Results for crystals that contain tantalum: densities

Listed below are 7 crystals that contain tantalum together with their densities, as calculated with PBEsol using VASP. The mean atomic mass in the table is not a calculated result but follows directly from the chemical formula.

```
crystal    structure  mean atomic mass (u)  density (g/cm³)
Ta4CN3         P-3m1                 97.23           14.953
Ta3WC4          R-3m                 96.84           14.914
TaNbW2Mo2       Amm2                138.91           14.318
TiTaSi4       P2_1/m                 56.86            6.608
TaNbW2S8        Cmm2                 74.83            6.482
Li2TaAsO6         R3                 36.57            6.339
K2TaAsO6       Fm-3m                 43.01            6.246
```

With 14.953 g/cm³, the density of Ta4CN3 is the highest in the table. That of K2TaAsO6, 6.246 g/cm³, is the lowest. The table shows a tendency for the density to be higher in crystals whose mean atomic mass is higher.

TaNbW2Mo2 and Ta4CN3 run against this tendency. TaNbW2Mo2 has the higher mean atomic mass of the two (138.91 u and 97.23 u), while its density is lower (14.318 g/cm³ and 14.953 g/cm³). Although its atoms are heavier, TaNbW2Mo2 is the less dense of the two, because they take up more room: 16.1 Å³ per atom against 10.8 Å³ for Ta4CN3. Not all of these crystals are necessarily accessible in practice. The calculations do not address this, and some exist only on paper.